I used VASP 6.6.1 with PBEsol to calculate the formation energy and band gap of the 11 crystals of space group C2/m that contain oxygen in this table.

| crystal | formation energy (eV/atom) | band gap (eV) |
|---|---|---|
| CoRuBi2O6 | -0.992 | 0.000 |
| ScTaO4 | -3.266 | 3.545 |
| AlGa3Cu4O8 | -1.588 | 1.183 |
| HfNb3O8 | -2.842 | 0.000 |
| Mg4HfTiO8 | -3.048 | 2.980 |
| Li2CdSiO4 | -2.059 | 2.295 |
| CoNiO2 | -0.651 | 0.000 |
| LiAg7O4 | -0.305 | 0.512 |
| Y2Ti2O7 | -3.438 | 3.873 |
| In4GeO8 | -1.587 | 1.050 |
| V2Zn2O7 | -2.076 | 1.892 |

Of all entries, LiAg7O4 comes out with the highest formation energy (-0.305 eV/atom). The lowest formation energy is that of Y2Ti2O7, at -3.438 eV/atom. As a rule in this table, a larger band gap goes together with a lower formation energy. An exception is AlGa3Cu4O8: its band gap is larger than that of HfNb3O8 (1.183 eV against 0.000 eV), yet its formation energy is higher (-1.588 eV/atom against -2.842 eV/atom). Likewise, LiAg7O4 does not follow the trend when set against CoRuBi2O6: with 0.512 eV its band gap is larger than the 0.000 eV of CoRuBi2O6, and still its formation energy is higher (-0.305 eV/atom vs. -0.992 eV/atom).